Computed mean nearest-neighbour distance and surface energy across films with (100) faces that contain molybdenum

Here we collect 7 films with (100) faces that contain molybdenum and their mean nearest-neighbour distance and surface energy. Every value was calculated with MACE-MPA-0, using MACE.

| crystal | crystal structure | film | mean nearest-neighbour distance (Å) | surface energy (J/m²) |
|---|---|---|---|---|
| GaMoAs(100) | I4mm | 8.2 Å | 2.61 | 1.460 |
| W2MoSi6(100) | C2/m | 11.8 Å | 2.50 | 2.337 |
| Ti2Mo5(100) | C2/m | 9.8 Å | 2.67 | 2.616 |
| TaMo2(100) | Fmmm | 4.8 Å | 2.67 | 3.290 |
| WMo2(100) | Fmmm | 7.8 Å | 2.67 | 3.476 |
| NbW2Mo2(100) | C2/m | 19.6 Å | 2.73 | 3.728 |
| NbW2Mo3(100) | C2/m | 19.0 Å | 2.71 | 3.812 |

Of all crystals in the table, NbW2Mo3(100) has the highest surface energy (3.812 J/m²) and GaMoAs(100) the lowest surface energy (1.460 J/m²). There is a rough trend that the mean nearest-neighbour distance is larger where the surface energy is higher.

W2MoSi6(100) and GaMoAs(100) do not follow this. The surface energy of W2MoSi6(100) is higher (2.337 J/m² versus 1.460 J/m²), but its mean nearest-neighbour distance of 2.50 Å is smaller than the 2.61 Å of GaMoAs(100). If we split the table, the 4 crystals that contain tungsten average 3.338 J/m² in surface energy, and the remaining ones 2.455 J/m².